# Minimum direct gap and lattice parameter a of crystals of space group P3m1 that contain chlorine

For 6 crystals of space group P3m1 that contain chlorine, the minimum direct gap and lattice parameter a were obtained from PBEsol calculations in Quantum ESPRESSO and are collected in the following table.

| crystal | minimum direct gap (eV) | a (Å) |
|---|---|---|
| Ca2BiCl | 0.981 | 4.6426 |
| Ca2SbCl | 1.391 | 4.5718 |
| Ag2ICl | 0.810 | 4.3873 |
| Ca2AsCl | 1.722 | 4.3089 |
| Ca2PCl | 2.042 | 4.2097 |
| Cu4BrCl3 | 0.522 | 3.7686 |

The largest lattice parameter a in the table is found for Ca2BiCl (4.6426 Å), and the smallest for Cu4BrCl3 (3.7686 Å). No clear relation between the minimum direct gap and the lattice parameter a is apparent in this table. A steady increase of the lattice parameter a is observed down the group in the series Ca2PCl 4.2097 Å, Ca2AsCl 4.3089 Å, Ca2SbCl 4.5718 Å, Ca2BiCl 4.6426 Å.